Calculated band gaps of crystals of space group I4/m that contain oxygen

This page collects calculated band gaps for 13 crystals of space group I4/m that contain oxygen. The calculations were carried out in GPAW 26.7.0 at the r2SCAN level. Prior to these calculations, the structures were relaxed with PBEsol. The mean atomic mass is not a calculated result but follows from the formula.

| crystal | band gap (eV) | mean atomic mass (u) |
|---|---|---|
| Sr2TiSnO6 | 3.598 | 43.8 |
| Ca2HfPbO6 | 2.848 | 56.2 |
| Sr2ZnTeO6 | 2.326 | 46.4 |
| Ca2TiPbO6 | 2.105 | 43.1 |
| Sr2HfSnO6 | 5.016 | 56.8 |
| Sr2CuTeO6 | 0.857 | 46.2 |
| Sr2ZrTiO6 | 3.202 | 41.0 |
| HfTiPb2O6 | 2.513 | 73.7 |
| Sr2HfTiO6 | 3.227 | 49.8 |
| Sr2TiPbO6 | 2.216 | 52.6 |
| Ba2WPbO6 | 2.239 | 76.2 |
| PbTiO3 | 2.555 | 60.6 |
| Ba2CaWO6 | 3.377 | 59.5 |

Among the listed crystals, the band gap is largest for Sr2HfSnO6, at 5.016 eV, and smallest for Sr2CuTeO6, at 0.857 eV. No clear relation between band gap and mean atomic mass is seen in this table. The mean band gap is 3.401 eV for the 4 crystals that contain hafnium and 2.497 eV for all others. Although the band gap is nearly the same for Sr2TiPbO6 (2.216 eV) and Ba2WPbO6 (2.239 eV), their mean atomic mass is not: 52.6 u for Sr2TiPbO6, 76.2 u for Ba2WPbO6.